This table lists the density of states near the Fermi level, Fermi velocity and mean nearest-neighbour distance of 18 crystals of space group P4/mmm, as calculated with LDA in the unnamed plane-wave code.

| crystal | DOS within 0.2 eV of the Fermi level (states/eV per atom) | mean Fermi velocity (×10⁵ m/s) | mean nearest-neighbour distance (Å) |
|---|---|---|---|
| MnFe3 | 1.136 | 2.383 | 2.3775 |
| Mn2FeNi | 1.331 | 2.730 | 2.3897 |
| InAuO2 | 0.406 | 2.977 | 2.1952 |
| Sc2GaCo | 0.661 | 3.739 | 2.6953 |
| Al2CoCu | 0.472 | 4.622 | 2.4508 |
| ZrTiC2 | 0.158 | 4.832 | 2.2302 |
| MnZnS2 | 0.418 | 5.501 | 2.4447 |
| Al3Co | 0.445 | 5.810 | 2.4944 |
| Ti2CN | 0.302 | 6.155 | 2.1065 |
| TiNbC2 | 0.313 | 6.297 | 2.1686 |
| TiTaC2 | 0.290 | 6.857 | 2.1672 |
| Zr2CN | 0.247 | 8.022 | 2.2906 |
| Hf2CN | 0.217 | 9.078 | 2.2598 |
| LiAg | 0.300 | 9.278 | 2.6410 |
| LiZn | 0.288 | 10.896 | 2.5711 |
| ZnAl | 0.378 | 13.857 | 2.5849 |
| CdAg | 0.247 | 14.679 | 2.8518 |
| ZnAg | 0.234 | 14.696 | 2.6649 |

Crystals with a higher density of states near the Fermi level mostly have a lower Fermi velocity. Not every pair follows this. For ZnAl, the density of states near the Fermi level is higher than for ZrTiC2 (0.378 states/eV per atom against 0.158 states/eV per atom), but the Fermi velocity is higher (13.857 ×10⁵ m/s against 4.832 ×10⁵ m/s). With 14.696 ×10⁵ m/s, ZnAg has the highest Fermi velocity listed, while MnFe3 has the lowest at 2.383 ×10⁵ m/s. Fermi velocity averages 12.884 ×10⁵ m/s among the 3 crystals that contain silver and 6.250 ×10⁵ m/s among the others. Fermi velocity rises at each step along Ti2CN 6.155 ×10⁵ m/s, Zr2CN 8.022 ×10⁵ m/s, Hf2CN 9.078 ×10⁵ m/s, where one element moves down its group.